Crystals that contain ruthenium: densities of states near the Fermi level

This table gives calculated values of densities of states near the Fermi level for 9 crystals that contain ruthenium. The calculations were done with WC in FLEUR. These calculations start from crystal structures that had been relaxed with another method, namely PBE. Unlike the other columns, the mean atomic mass is simply worked out from the formula of each crystal.

| crystal | mean atomic mass (u) | DOS within 0.2 eV of the Fermi level (states/eV per atom) |
|---|---|---|
| NiRu2Mo (P-6m2) | 89.2 | 1.41 |
| Al2NiPtRu (I4mm) | 81.8 | 1.15 |
| AlCu2Ru2 (I4/mmm) | 71.2 | 1.07 |
| TaCoRhRu (Pmmm) | 111.0 | 0.95 |
| Ti2NbRu4W (Pmmm) | 97.1 | 0.87 |
| CaRuTeO2 (P4/mmm) | 60.1 | 0.63 |
| SrRuO3 (Cmcm) | 47.3 | 0.62 |
| NbRuN2 (P3m1) | 55.5 | 0.42 |
| NiRuSi4 (R-3m) | 45.4 | 0.35 |

In most cases, a crystal whose density of states near the Fermi level is higher also has a higher mean atomic mass. Compared with TaCoRhRu, NiRu2Mo has the higher density of states near the Fermi level (1.41 states/eV per atom against 0.95 states/eV per atom), yet its mean atomic mass of 89.2 u is lower than the 111.0 u of TaCoRhRu. The same thing happens with Al2NiPtRu and Ti2NbRu4W. Although Al2NiPtRu has a higher density of states near the Fermi level than Ti2NbRu4W (1.15 states/eV per atom versus 0.87 states/eV per atom), its mean atomic mass is lower (81.8 u versus 97.1 u).